Computed volume per atom, density and band gap of crystals of space group C2/m

Using r2SCAN in the unnamed plane-wave code, we computed the volume per atom, density and band gap of 18 crystals of space group C2/m. The table summarizes these results. The mean atomic mass column requires no calculation. The formula alone determines it.

```
crystal   volume per atom (Å³)  density (g/cm³)  band gap (eV)  mean atomic mass (u)
Na                        37.8             1.01           0.00                  23.0
Bi                        35.4             9.80           0.00                 209.0
Te                        32.7             6.48           0.00                 127.6
Pb                        32.4            10.61           0.00                 207.2
Te3As2                    30.8             5.74           0.57                 106.5
InSe                      28.6             5.63           1.51                  96.9
Hg                        27.8            11.96           0.00                 200.6
MoTe2                     27.0             7.20           1.04                 117.0
In2Se3                    27.0             5.74           0.52                  93.3
Si                        21.0             2.23           0.42                  28.1
HgC2S2N2                  20.5             3.66           2.63                  45.2
Zn                        14.4             7.52           0.00                  65.4
Mo5SnO12                  11.2             6.48           0.00                  43.9
HfSiO4                    11.1             6.72           4.81                  45.1
Ga2O3                     10.5             5.93           3.03                  37.5
NiO2                      10.3             4.87           1.49                  30.2
MgO                        9.3             3.60           5.41                  20.2
Li2PdO3                    9.0             5.17           1.89                  28.0
```

The density reaches its maximum of 11.96 g/cm³ for Hg. Its minimum, 1.01 g/cm³, belongs to Na. In most cases, the crystals with a higher mean atomic mass also have a higher density. The trend does not hold for Te3As2 and HfSiO4. Te3As2 has a mean atomic mass of 106.5 u, which is higher than the 45.1 u of HfSiO4. Its density of 5.74 g/cm³ is still lower than the 6.72 g/cm³ of HfSiO4. Density is mean atomic mass over volume per atom. For Te3As2, the mean atomic mass is larger than for HfSiO4, but the volume per atom is also larger, 30.8 Å³ against 11.1 Å³. The volume difference dominates. Hence Te3As2 is the less dense crystal.